Values of Fermi velocity and density of states near the Fermi level calculated for elemental crystals

Below are the Fermi velocity and density of states near the Fermi level of 9 elemental crystals, obtained from PBE calculations in FLEUR MaX-R8.1. Geometries come from a separate, earlier relaxation with PBEsol.

```
crystal     mean Fermi velocity (×10⁵ m/s)  DOS within 0.2 eV of the Fermi level (states/eV per atom)
Au (fcc)                              13.5                                                      0.281
Cd (fcc)                              15.0                                                      0.349
Ge (Pm-3m)                            14.2                                                      0.459
Se (Pmma)                             11.2                                                      0.496
Sn (fcc)                              15.1                                                      0.528
Rb (fcc)                               7.2                                                      0.900
Cs (fcc)                               5.5                                                      1.235
Ti (fcc)                               3.6                                                      1.636
Pt (hcp)                               3.9                                                      1.815
```

Crystals with a higher Fermi velocity tend to have a lower density of states near the Fermi level. The trend does not hold for Sn relative to Au. The Fermi velocity is higher for Sn (15.1 ×10⁵ m/s) than for Au (13.5 ×10⁵ m/s), while the density of states near the Fermi level is higher for Sn (0.528 states/eV per atom) than for Au (0.281 states/eV per atom). Pt has the highest density of states near the Fermi level in the table, at 1.815 states/eV per atom, and Au the lowest, at 0.281 states/eV per atom.